# The work function and density of states near the Fermi level of films that contain molybdenum as calculated

Calculations with PBE in VASP 6.6.1 supply the work function and density of states near the Fermi level of 7 films that contain molybdenum, and the table collects the results. Before these calculations, the crystal structures had been relaxed with a different method, namely PBEsol.

| crystal | crystal structure | film | work function (eV) | DOS within 0.2 eV of the Fermi level (states/eV per atom) |
|---|---|---|---|---|
| MoSi2(001) | I4/mmm | 7.8 Å | 4.439 | 0.47 |
| WMoSi4(010) | Cmmm | 7.8 Å | 4.424 | 0.48 |
| NbMoN2(11-20) | P-6m2 | 5.8 Å | 4.199 | 0.55 |
| NbMo(100) | P2/m | 9.3 Å | 3.716 | 0.67 |
| MoSiGe(110) | I4mm | 6.9 Å | 4.182 | 0.71 |
| Ti2Mo5(100) | C2/m | 9.8 Å | 3.771 | 0.93 |
| WMo(100) | Cmmm | 7.9 Å | 4.066 | 1.29 |

MoSi2(001) stands out with a work function of 4.439 eV, the largest in the table, while the work function of NbMo(100), at 3.716 eV, is the smallest. As a tendency, the crystals whose work function is larger show a lower density of states near the Fermi level, even if a few do not fit. A counterexample is provided by WMo(100), whose work function of 4.066 eV is larger than the 3.716 eV of NbMo(100), while its density of states near the Fermi level (1.29 states/eV per atom) is nevertheless higher than the 0.67 states/eV per atom of NbMo(100). Averaged over the 3 crystals that contain silicon, the work function comes to 4.348 eV. The remaining crystals give a mean of 3.938 eV.